### Gap between filled and empty levels and maximum shift of a host atom of point defects in crystals that contain oxygen

I ran LDA calculations in VASP 6.6.1 for 10 point defects in crystals that contain oxygen, and the table collects their gap between filled and empty levels and maximum shift of a host atom.

| crystal | crystal structure | defect | gap between filled and empty levels (eV) | max. shift of a host atom (Å) |
|---|---|---|---|---|
| La2AlGaO6 | C2/m | Al-on-Ga antisite, cell of 40 atoms | 3.827 | 0.06 |
| SnSiO4 | P-42_1m | Sn-on-Si antisite, cell of 24 atoms | 2.512 | 0.22 |
| Ga3InGeO8 | Cm | O vacancy (site 2 of 8), cell of 25 atoms | 1.952 | 0.25 |
| HfO2 | P4_2/nmc | Hf interstitial, +2.25% biaxial strain in the (001) plane, cell of 25 atoms | 0.956 | 0.20 |
| MgSn2O4 | Imma | Sn-on-Mg antisite, cell of 28 atoms | 0.861 | 0.39 |
| ZrHfO4 | I4_1/a | Hf interstitial, cell of 25 atoms | 0.572 | 0.25 |
| TiSiN2O | P2_1 | N vacancy (next to 1 Si and 2 Ti), cell of 29 atoms | 0.216 | 0.24 |
| InGaZnO4 | R3m | Ga-on-Zn antisite, cell of 28 atoms | 0.000 | 0.10 |
| AlInO3 | R32 | H interstitial, cell of 41 atoms | 0.000 | 0.23 |
| GeSnO4 | Cmmm | Sn vacancy, cell of 23 atoms | 0.000 | 0.17 |

In this set, gap between filled and empty levels and maximum shift of a host atom do not seem to be related in any clear way. Averaged over the 3 crystals that contain gallium, the gap between filled and empty levels is 1.926 eV, against 0.731 eV for the rest.